The volumes per atom of some crystals that contain thulium

For 12 crystals that contain thulium, we worked out the volumes per atom. The method was PBE, and the program was VASP. The table shows the values. Unlike the other columns, the mean atomic mass is not calculated. It is taken from the formula.

```json
[
  {"crystal": "TmNiB2 (Pnma)", "mean atomic mass (u)": 62.3, "volume per atom (Å³)": 11.39},
  {"crystal": "TbTmFe17 (R3m)", "mean atomic mass (u)": 67.2, "volume per atom (Å³)": 13.31},
  {"crystal": "TmCo2Si2 (I4/mmm)", "mean atomic mass (u)": 68.6, "volume per atom (Å³)": 14.59},
  {"crystal": "Tm2AlNi7As3 (I-4m2)", "mean atomic mass (u)": 77.0, "volume per atom (Å³)": 14.76},
  {"crystal": "Tm4Fe7Ge6 (Im-3m)", "mean atomic mass (u)": 88.4, "volume per atom (Å³)": 15.88},
  {"crystal": "Tm2Ni2Pt6P (Amm2)", "mean atomic mass (u)": 150.6, "volume per atom (Å³)": 16.74},
  {"crystal": "Tm2V5Rh3 (Ibam)", "mean atomic mass (u)": 90.1, "volume per atom (Å³)": 17.57},
  {"crystal": "Tm9Zn12In2Ni7 (Fm-3m)", "mean atomic mass (u)": 98.2, "volume per atom (Å³)": 18.86},
  {"crystal": "Tm3NiSi3 (C2/m)", "mean atomic mass (u)": 92.8, "volume per atom (Å³)": 18.92},
  {"crystal": "Tm2Ni2Sn (P4/mbm)", "mean atomic mass (u)": 114.8, "volume per atom (Å³)": 19.16},
  {"crystal": "Tm3Co3Bi4 (I-43d)", "mean atomic mass (u)": 152.0, "volume per atom (Å³)": 22.53},
  {"crystal": "Tm2In8Co (P4/mmm)", "mean atomic mass (u)": 119.6, "volume per atom (Å³)": 23.19}
]
```

Crystals with a larger volume per atom mostly have a higher mean atomic mass as well. This is a trend, not a strict rule. Tm3NiSi3 does not fit the trend when compared with Tm2Ni2Pt6P. It has the larger volume per atom of the two (18.92 Å³ and 16.74 Å³). However, its mean atomic mass is lower (92.8 u and 150.6 u). The mean volume per atom is 20.10 Å³ for the 3 crystals that contain cobalt. It is 16.29 Å³ for the other crystals. Some of these crystals exist only on paper. The calculations do not show whether all of them can be made.